# Calculated effective electron mass and refractive index for crystals of space group Pm

Calculations with r2SCAN+D3(BJ)-ATM in the unnamed plane-wave code gave the effective electron mass and refractive index of the 6 crystals of space group Pm listed here. Before these calculations, the structures had been relaxed with r2SCAN. The column for mean atomic mass was derived from the chemical formula, not calculated.

```
crystal     electron mass (mₑ)  mean atomic mass (u)  long-wavelength refractive index
ZrTi3O8                   1.69                  30.2                             1.932
Si3Ge2SnN8                0.36                  32.9                             2.132
Ca4Cl5F3                  1.06                  32.9                             1.686
Si2Ge3SnN8                0.31                  36.1                             2.161
SiGe4SnN8                 0.27                  39.2                             2.208
Ge5SnN8                   0.23                  42.4                             2.236
```

As a tendency, the mean atomic mass was lower for crystals with a larger effective electron mass. ZrTi3O8 had the largest effective electron mass in the table (1.69 mₑ), and Ge5SnN8 had the smallest effective electron mass (0.23 mₑ). Of the entries, 3 contain silicon. Their mean effective electron mass was 0.31 mₑ, compared with 0.99 mₑ for the others.